**Films that contain oxygen: minimum direct gap, mean nearest-neighbour distance and ionisation energy**

Values of minimum direct gap, mean nearest-neighbour distance and ionisation energy for 18 films that contain oxygen. They were calculated in VASP 6.6.1 with PBE.

| crystal | crystal structure | film | minimum direct gap (eV) | mean nearest-neighbour distance (Å) | ionisation energy (eV) |
|---|---|---|---|---|---|
| SiO2(001) | – | 9 Å, O at the surface | 3.619 | 1.596 | 8.1 |
| Al2O3(110) | C2/m | 11.4 Å | 3.339 | 1.773 | 6.4 |
| ZnWO4(001) | P2/c | 5.0 Å | 3.855 | 1.818 | 7.8 |
| NbAlO4(100) | C2/m | 5.8 Å | 3.822 | 1.853 | 7.5 |
| HfTiO4(010) | P2_1/m | 5.5 Å | 3.622 | 1.869 | 7.3 |
| ZrTiO4(100) | P-42_1m | 4.8 Å | 3.575 | 1.872 | 7.7 |
| ScGaO3(001) | C2/m | 11.7 Å | 2.456 | 1.893 | 6.6 |
| GeSnO4(010) | P2_1/c | 9.9 Å | 0.983 | 1.896 | 7.6 |
| Ta2O5(110) | Cmmm | 14.9 Å | 2.799 | 1.922 | 6.5 |
| ScAlO3(001) | C2/m | 12.8 Å | 4.018 | 1.933 | 6.0 |
| HfO2(001) | Pbca | 10.2 Å | 3.682 | 2.035 | 7.3 |
| Li3Zn2SbO6(010) | C2/m | 13.7 Å | 2.293 | 2.035 | 5.6 |
| La2MgTiO6(010) | P2_1/c | 11.3 Å | 3.012 | 2.044 | 5.7 |
| ZrO2(100) | P4_2/nmc | 9.1 Å | 3.042 | 2.067 | 5.1 |
| LuYO3(11-20) | P3m1 | 7.2 Å | 2.880 | 2.139 | 4.5 |
| YCuTeO(11-20) | P3m1 | 8.0 Å | 1.752 | 2.276 | 4.2 |
| RbLaO2(11-20) | R-3m | 5.6 Å | 1.447 | 2.477 | 2.8 |
| Cs2O(11-20) | R-3m | 10.7 Å | 0.577 | 2.720 | 2.1 |

Ionisation energy ranges from 2.1 eV for Cs2O(11-20) to 8.1 eV for SiO2(001). There is a tendency here. Crystals with a higher ionisation energy usually have a smaller mean nearest-neighbour distance. GeSnO4(010) goes against this: its ionisation energy is higher than that of Al2O3(110) (7.6 eV against 6.4 eV), yet its mean nearest-neighbour distance is larger (1.896 Å against 1.773 Å).